Values for band gaps of 19 crystals that contain aluminium come from PBE+D3(BJ) calculations run in Quantum ESPRESSO. Relaxation was done separately, with PBE. Only the mean atomic mass is not a calculated value. It follows from the formula.

| crystal | band gap (eV) | mean atomic mass (u) |
|---|---|---|
| AlHO2 (Pmn2_1) | 5.700 | 15.0 |
| Al3BP4 (P-43m) | 1.046 | 27.0 |
| AlAsO3 (R3m) | 3.806 | 30.0 |
| Al4AsP3 (R3m) | 1.347 | 34.5 |
| Al3AsP2 (Cm) | 1.439 | 36.3 |
| Al2GaInN4 (Pm) | 1.573 | 36.8 |
| BaCaAl8 (Cmmm) | 0.000 | 39.3 |
| Al3Cu2 (P-3m1) | 0.000 | 41.6 |
| AlInCu2O4 (P-3m1) | 0.584 | 41.6 |
| Al2InAsP2 (Cm) | 1.343 | 50.9 |
| AlGaIn2S6 (Cm) | 1.103 | 51.9 |
| Al2In2AsP3 (Fmm2) | 1.233 | 56.4 |
| Al4In3As3P4 (R3m) | 0.772 | 57.2 |
| Al4Sb3As3P4 (R3m) | 0.000 | 58.7 |
| CaAl2SiPb (P3m1) | 0.000 | 65.9 |
| AlIn (P4/mmm) | 0.000 | 70.9 |
| AlInAs2 (P-4m2) | 0.482 | 72.9 |
| Al2Ga3Sb2As3 (R3m) | 0.000 | 73.1 |
| K2AlAuI6 (P4/mmm) | 0.000 | 106.4 |

Averaged over the 3 crystals that contain oxygen, the band gap is 3.363 eV, against 0.646 eV for the rest. The mean atomic mass and the band gap tend to move in opposite directions: higher mean atomic mass, smaller band gap. Al4In3As3P4 and BaCaAl8 go against this: Al4In3As3P4 has the higher mean atomic mass (57.2 u vs 39.3 u), yet its band gap is larger (0.772 eV vs 0.000 eV).